Results for crystals that contain scandium: band gap, density, bulk modulus and Poisson's ratio

Runs in the unnamed code with PBEsol gave the band gap, density, bulk modulus and Poisson's ratio of the 13 crystals that contain scandium listed in the table.

| crystal | band gap (eV) | density (g/cm³) | bulk modulus (GPa) | Poisson's ratio |
|---|---|---|---|---|
| ScGaO3 (P6_3cm) | 3.28 | 5.0 | 191 | 0.30 |
| Sc2O3 (Pnma) | 2.30 | 4.5 | 186 | 0.31 |
| ScAlN2 (P-4m2) | 2.08 | 3.4 | 169 | 0.35 |
| Sc3InN4 (Pmmm) | 0.63 | 5.5 | 204 | 0.23 |
| ScAuGe (half-Heusler) | 0.31 | 8.8 | 109 | 0.32 |
| ScNiSb (half-Heusler) | 0.28 | 6.8 | 115 | 0.24 |
| Sc6As2S (C2/m) | 0.00 | 4.2 | 86 | 0.25 |
| LiScGe (P6_3mc) | 0.00 | 4.1 | 73 | 0.17 |
| ScCdGe (P6_3mc) | 0.00 | 6.7 | 82 | 0.34 |
| ThSc3 (Cu3Au type) | 0.00 | 6.0 | 56 | 0.26 |
| ScCo (CsCl type) | 0.00 | 6.0 | 133 | 0.31 |
| Sr2ScRuO6 (Fm-3m) | 0.00 | 5.5 | 163 | 0.27 |
| ScCu (CsCl type) | 0.00 | 5.5 | 99 | 0.31 |

In this table, knowing the band gap of a crystal said little about its Poisson's ratio. The Poisson's ratio ranged from 0.17 for LiScGe up to 0.35 for ScAlN2. Calculated with PBEsol, band gaps tend to fall below measured ones.